Here we look at 14 crystals of space group I4/mmm. Their bulk modulus and Young's modulus were calculated with PBEsol in the unnamed plane-wave code and are given in the table.

```
crystal      bulk modulus (GPa)  Young's modulus (GPa)
K5Sr2Sb3                   17.3                   26.4
LaScPb                     57.5                   58.6
Nb7Mo                     192.4                   74.7
Hf6Ta                     116.4                  104.7
K2La2Si3O10               122.1                  177.6
HfTaGe                    168.7                  182.3
Sr2SiO4                   139.0                  210.7
Ta8W                      218.1                  211.6
YFe2Si2                   154.4                  220.8
ThAl8Fe4                  136.8                  229.0
Cr2Pd5Pt                  208.2                  241.2
Al2Ni5Pt                  210.3                  253.1
ZrNb2CN2                  294.1                  411.8
Zr4CN3                    260.9                  421.9
```

The highest bulk modulus belongs to ZrNb2CN2 (294.1 GPa). The lowest bulk modulus belongs to K5Sr2Sb3 (17.3 GPa). On the whole, the Young's modulus goes up with the bulk modulus: where the bulk modulus is higher, the Young's modulus tends to be higher too. Nb7Mo and ThAl8Fe4 go against this. Although Nb7Mo has the higher bulk modulus of the two, 192.4 GPa against 136.8 GPa, its Young's modulus is lower, 74.7 GPa against 229.0 GPa. A similar exception appears for Ta8W and Cr2Pd5Pt. Here the bulk modulus of Ta8W is higher, 218.1 GPa against 208.2 GPa for Cr2Pd5Pt, but the Young's modulus of Ta8W is lower: 211.6 GPa compared with 241.2 GPa.